## Values of lattice parameters a for a set of crystals of the CsCl type that contain iridium

Here are 7 crystals of the CsCl type that contain iridium with their lattice parameters a, calculated with PBE using VASP. The average atomic mass column needs no calculation beyond the formula itself.

| crystal | mean atomic mass (u) | a (Å) |
|---|---|---|
| RbIr | 139 | 4.26 |
| IrAs | 134 | 3.15 |
| GaIr | 131 | 3.06 |
| IrP | 112 | 3.02 |
| AlIr | 110 | 3.02 |
| IrF | 106 | 2.97 |
| IrO | 104 | 2.81 |

There is a tendency for a higher mean atomic mass to come with a larger lattice parameter a.